Table of electron affinity, minimum direct gap and ionisation energy for films with (100) faces

The table lists electron affinity, minimum direct gap and ionisation energy for 13 films with (100) faces, all calculated with vdW-DF-cx in SIESTA 5.4.2. Relaxation of the structures had been done with PBE, ahead of the calculations listed here.

```
crystal	crystal structure	film	electron affinity (eV)	minimum direct gap (eV)	ionisation energy (eV)
BaClF(100)	P4/nmm	6.6 Å	0.4	5.4	5.758
HfO2(100)	P4_2/nmc	19.7 Å	1.9	3.8	5.734
KMgSb(100)	P4/nmm	19.4 Å	2.3	1.1	3.368
SiGe(100)	Pmma	9.9 Å, H-capped	3.4	1.2	4.580
In3AsP2(100)	I-4m2	4.3 Å	3.5	1.7	5.156
Mg4ZnS5(100)	C2/m	21.2 Å	3.5	1.4	4.917
In3SbAsP(100)	Imm2	4.4 Å	3.7	1.0	4.708
Pb5Te4Se(100)	C2/m	13.2 Å	3.9	0.9	4.739
AlGa2SbAs2(100)	I-4m2	8.4 Å	3.9	0.9	4.734
Al4InSb5(100)	Imm2	8.9 Å	3.9	0.9	4.754
ZrTiO4(100)	P-42_1m	4.8 Å	4.0	3.6	7.530
In4SeS5(100)	C2	14.6 Å	5.4	0.5	5.915
GeSnO4(100)	Cmmm	9.8 Å	7.2	0.5	7.689
```

On the whole, a larger minimum direct gap went with a smaller electron affinity in this table. Against this tendency, ZrTiO4(100) had a larger minimum direct gap than KMgSb(100) (3.6 eV and 1.1 eV) but a larger electron affinity (4.0 eV and 2.3 eV).